Here we have calculated the surface energy and mean nearest-neighbour distance for 12 films that contain gallium, using MACE-MPA-0 as the method and MACE 0.3.16 as the program, and collected the results in a table.

```
crystal,crystal structure,film,surface energy (J/m²),mean nearest-neighbour distance (Å)
AlGaO3(0001),R-3,13.4 Å,1.008,1.8775
VGaC2(10-10),P6_3mc,5.7 Å,1.110,1.8902
Sc2AlGa3N6(10-10),P31m,4.9 Å,1.448,1.9086
GaInN2(010),R-3m,6.4 Å,1.132,2.0066
GaAlN2(11-20),R-3m,4.4 Å,2.093,2.0197
LiGaS2(100),Pna2_1,13.1 Å,0.481,2.2881
GaP(110),zinc blende,15.4 Å,0.741,2.3625
AlGa2InP4(010),Cm,5.9 Å,0.681,2.3630
GaInSbP(11-20),P3m1,6.3 Å,0.435,2.4702
GaIn3As4(11-20),R3m,6.5 Å,0.478,2.5786
TiGa3(100),I4/mmm,7.5 Å,1.343,2.6915
Sc2Ta2GaAs(110),F222,9.1 Å,1.399,2.6955
```

Knowing the mean nearest-neighbour distance of a crystal in this table does not tell us much about its surface energy, since the two show no clear relation here.